## Band gaps across a set of crystals of two elements

None of the values in this table are measured. The band gaps of these 9 crystals of two elements come from HSE06 calculations carried out in Quantum ESPRESSO. The crystal structures were relaxed beforehand with a different method, r2SCAN+D3(BJ). One column is not a result of the calculations at all: the mean atomic mass is given by the formula.

```
crystal         band gap (eV)  mean atomic mass (u)
H2O (P4_2nm)             7.60                  6.00
VO4 (C2/c)               2.29                 22.99
BeCl2 (Ibam)             7.90                 26.64
SiP (Cmc2_1)             1.82                 29.53
VS4 (C2/c)               1.55                 35.84
ZrCl4 (P2/c)             4.79                 46.60
SiBr4 (P2_1/c)           5.30                 69.54
ZrBr4 (P2/c)             3.78                 82.17
HfBr4 (P2/c)             3.91                 99.62
```

Of all the crystals listed, BeCl2 has the largest band gap (7.90 eV) and VS4 the smallest (1.55 eV). In this table there is no clear relation between mean atomic mass and band gap.